### Band gap and effective electron mass across crystals that contain lead

For 8 crystals that contain lead, the band gap and effective electron mass were computed at the PBE level with GPAW 26.7.0. The table gives the results.

```json
[
  {"crystal": "PbBPF10 (P-62m)", "band gap (eV)": 5.878, "electron mass (mₑ)": 1.294},
  {"crystal": "SrHf2PbO6 (I4mm)", "band gap (eV)": 3.367, "electron mass (mₑ)": 0.422},
  {"crystal": "SrHf2PbO6 (Pmm2)", "band gap (eV)": 3.327, "electron mass (mₑ)": 1.104},
  {"crystal": "SrTiSnPbO6 (P4_2/mmc)", "band gap (eV)": 2.509, "electron mass (mₑ)": 0.369},
  {"crystal": "CaTiSnPbO6 (I-4)", "band gap (eV)": 2.469, "electron mass (mₑ)": 0.605},
  {"crystal": "CaSn2PbO6 (I-42m)", "band gap (eV)": 1.435, "electron mass (mₑ)": 0.395},
  {"crystal": "ZnPb2Se2S (Cm)", "band gap (eV)": 1.072, "electron mass (mₑ)": 0.318},
  {"crystal": "Zn2Pb4Te5Se (Pm)", "band gap (eV)": 0.572, "electron mass (mₑ)": 0.393}
]
```

As the effective electron mass grows, the band gap tends to grow with it, though not in every case. Compare CaSn2PbO6 and SrTiSnPbO6: the effective electron mass is 0.395 mₑ for CaSn2PbO6 and 0.369 mₑ for SrTiSnPbO6, while the band gap is 1.435 eV and 2.509 eV. Against the tendency, the band gap of CaSn2PbO6 is smaller. No crystal in the table exceeds the effective electron mass of PbBPF10, and none falls below that of ZnPb2Se2S.